Calculated distance to the site's neighbours and change in volume per atom of point defects in crystals that contain germanium

The table lists the distance to the site's neighbours and change in volume per atom of 17 point defects in crystals that contain germanium, as calculated with r2SCAN in GPAW.

| crystal | crystal structure | defect | mean distance to neighbours (Å) | change in volume (%) |
|---|---|---|---|---|
| Si2GeN4 | Imma | S-doped, cell of 28 atoms | 2.215 | 5.25 |
| SiGeN2O | P2_1 | 25% As | 2.337 | 4.40 |
| GeC | P3m1 | P-doped, cell of 30 atoms | 2.260 | 3.90 |
| Nb3Ge | Pm-3n | 25% Bi | 2.988 | 3.41 |
| Ca2Ge2Sn | P4/mbm | 12.5% Sb | 2.653 | 2.92 |
| Ti3Co3Si2Ge | P-62m | 16.7% Sb | 2.648 | 2.67 |
| SiGe2 | I-4m2 | Bi-doped, cell of 30 atoms | 2.703 | 2.44 |
| Si3Ge3N8 | Pm | Sb-doped, cell of 28 atoms | 2.018 | 1.81 |
| RuGe | CsCl type | Au-doped, cell of 32 atoms | 2.717 | 1.80 |
| Ge | P6_3/mmc | In-doped, cell of 32 atoms | 2.556 | 1.45 |
| Si3GeSnC3 | Pm | 8.33% B | 2.006 | 0.69 |
| GeSn | zinc blende | 25% P | 2.648 | 0.45 |
| Ni4Si3Ge | Amm2 | 16.7% Al | 2.408 | 0.38 |
| Si2GeC | P3m1 | 6.25% Ga | 2.160 | 0.21 |
| Si11Ge | Pmm2 | As-doped, cell of 24 atoms | 2.438 | 0.06 |
| PdPt3Si2Ge2 | Pm | 25% Ga | 2.653 | -0.60 |
| Si4GeC3 | P-43m | B-doped, cell of 32 atoms | 1.920 | -3.76 |

No clear relation between the change in volume per atom and the distance to the site's neighbours is seen in this table. A similar change in volume per atom, 1.81 % for Sb-doped Si3Ge3N8 and 1.80 % for Au-doped RuGe, is accompanied by a clearly different distance to the site's neighbours: 2.018 Å and 2.717 Å respectively. Averaged over the 4 crystals that contain carbon, the distance to the site's neighbours is 2.087 Å. The remaining crystals average 2.537 Å.